## Table: volume per atom and density for crystals that contain phosphorus

Runs with PBE in VASP give the volume per atom and density of 14 crystals that contain phosphorus shown below. The mean atomic mass is not a calculated result. It follows from the formula.

| crystal | structure | volume per atom (Å³) | density (g/cm³) | mean atomic mass (u) |
|---|---|---|---|---|
| KYPt2P2 | Pmm2 | 20.876 | 7.69 | 96.7 |
| Ta3NbP4 | Pmm2 | 15.951 | 9.89 | 95.0 |
| In4As3P | P-43m | 28.792 | 5.15 | 89.4 |
| GaIn2AsP2 | P3m1 | 25.559 | 4.72 | 72.7 |
| AlIn6P7 | R3m | 25.588 | 4.32 | 66.6 |
| GaFe2P | P2_1 | 11.891 | 7.41 | 53.1 |
| AlSbP2 | R3m | 26.760 | 3.27 | 52.7 |
| Al5Sb2AsP2 | P1 | 24.748 | 3.46 | 51.5 |
| Ga8P3N5 | P3m1 | 14.874 | 5.03 | 45.0 |
| Ge3P2N2 | Pm | 16.459 | 4.44 | 44.0 |
| Al5InP3N3 | P3m1 | 16.024 | 3.32 | 32.1 |
| Al4AsPO3 | P-6m2 | 14.570 | 3.32 | 29.1 |
| GaPO4 | I-4 | 15.604 | 2.92 | 27.4 |
| LiCoPO4 | R-3 | 11.468 | 3.33 | 23.0 |

At the top in density stands Ta3NbP4 with 9.89 g/cm³, at the bottom GaPO4 with 2.92 g/cm³. Across the table, densities and mean atomic masses mostly rise together. Exceptions exist, among them Ga8P3N5 and AlIn6P7. The density of Ga8P3N5 is higher (5.03 g/cm³ versus 4.32 g/cm³), while its mean atomic mass is lower (45.0 u versus 66.6 u). AlIn6P7 is less dense than Ga8P3N5 even with heavier atoms, because its atoms take up more room (25.588 Å³ against 14.874 Å³). Density divides mean atomic mass by volume per atom, and here the volume term wins. The mean atomic mass of AlSbP2, 52.7 u, differs clearly from that of LiCoPO4, 23.0 u, although their densities are close (3.27 g/cm³ and 3.33 g/cm³).

The calculations say nothing about whether all these crystals can be made, and some of them are known only on paper.